# Calculated shear modulus and effective hole mass of crystals that contain strontium

Below are the shear modulus and effective hole mass of 12 crystals that contain strontium, obtained from PBEsol calculations in VASP.

| crystal | shear modulus (GPa) | hole mass (mₑ) |
|---|---|---|
| Cs5Sr2Sb3 (I4/mmm) | 8.78 | 0.6 |
| SrMgSe2 (P4/mmm) | 32.13 | 0.3 |
| BaSrCu4O4 (I-4m2) | 24.75 | 1.3 |
| SrMg2AsP (P3m1) | 39.91 | 0.3 |
| KSr2AsI2 (P-6m2) | 13.29 | 1.1 |
| SrAl2C2 (P-3m1) | 104.68 | 0.4 |
| SrTiAl2O6 (P4/mmm) | 128.22 | 0.6 |
| SrZnO2 (R-3m) | 13.02 | 1.3 |
| BaSr2Hf3O9 (P4/mmm) | 105.93 | 1.3 |
| BaSrCa2Sb2O (Imm2) | 24.80 | 0.2 |
| SrCa2N2 (P-3m1) | 30.54 | 1.4 |
| BaSr2Cl6 (P-6) | 17.83 | 1.2 |

The lowest shear modulus, 8.78 GPa, belongs to Cs5Sr2Sb3, and the highest, 128.22 GPa, to SrTiAl2O6. No consistent trend links the shear modulus to the effective hole mass here.